The following table gives the calculated bulk modulus, Young's modulus and mean nearest-neighbour distance of 9 crystals of space group Cm. The calculations were carried out with PET-OMat-S+D3(BJ) in UPET.

| crystal | bulk modulus (GPa) | Young's modulus (GPa) | mean nearest-neighbour distance (Å) |
|---|---|---|---|
| Al4Se3S | 29 | 44 | 2.4024 |
| AlInSbP | 59 | 76 | 2.4864 |
| ZrHf2Se2S4 | 38 | 66 | 2.5633 |
| InBi2SbS6 | 30 | 43 | 2.5782 |
| MgHgBr2Cl2 | 20 | 22 | 2.6121 |
| AlGa5Sb6 | 49 | 75 | 2.6545 |
| InBi2SbSe6 | 37 | 48 | 2.7956 |
| CsKSe3 | 15 | 19 | 2.8313 |
| InBi2SbTe6 | 35 | 41 | 3.0190 |

A tendency is seen for the bulk modulus to increase with the Young's modulus: crystals with a higher Young's modulus mostly show a higher bulk modulus. Comparison of Al4Se3S with InBi2SbTe6 shows a departure from this pattern. The Young's modulus of Al4Se3S is higher (44 GPa compared with 41 GPa), whereas its bulk modulus is lower (29 GPa compared with 35 GPa). The values of the bulk modulus extend from 15 GPa, obtained for CsKSe3, up to 59 GPa, obtained for AlInSbP.